**Change in volume per atom and distance to the site's neighbours across a set of point defects in crystals that contain tin**

We take 16 point defects in crystals that contain tin and compare their change in volume per atom and distance to the site's neighbours, calculated with PBE using VASP 6.6.1.

| crystal | crystal structure | defect | change in volume (%) | mean distance to neighbours (Å) |
|---|---|---|---|---|
| SnPb2S3 | P-3m1 | Au-doped, cell of 24 atoms | −0.9 | 2.887 |
| Sn2TeS3 | Ima2 | 16.7% Cl | 2.4 | 2.850 |
| V3Sn | Pm-3n | 12.5% Pb | 0.5 | 2.814 |
| MgSn2Se2S | P-3m1 | N-doped, cell of 24 atoms | −1.6 | 2.792 |
| SiGe2Sn | P3m1 | Sb-doped, cell of 36 atoms | 1.5 | 2.777 |
| Co3Sn2S2 | R-3m | 12.5% Sb | 0.1 | 2.733 |
| Si2GeSn | P3m1 | Sb-doped, cell of 36 atoms | 0.2 | 2.640 |
| SnSe2 | I4_1/amd | Al-doped, cell of 24 atoms | −3.0 | 2.611 |
| Ge3Sn | P6_3mc | 25% Al | −2.5 | 2.540 |
| VCo2Sn | Heusler | 12.5% Al | −1.5 | 2.486 |
| AlCuSn2O6 | R3 | Cd-doped, cell of 40 atoms | 3.4 | 2.277 |
| CaLa2SnO6 | R-3 | Bi-doped, cell of 40 atoms | 2.8 | 2.234 |
| GeSn4C3 | P-43m | 6.25% Ga | −1.5 | 2.203 |
| Si4Ge7Sn3 | R3m | 4.76% C | −2.9 | 2.177 |
| HfSi2SnO8 | I-4m2 | 12.5% In | 3.4 | 1.989 |
| Si2Ge3SnN8 | Pm | Al-doped, cell of 28 atoms | 0.5 | 1.840 |

The 3 crystals that contain oxygen have a mean change in volume per atom of 3.2 %. For the others it is −0.7 %. Sorting by change in volume per atom does not put the distance to the site's neighbours in any recognisable order.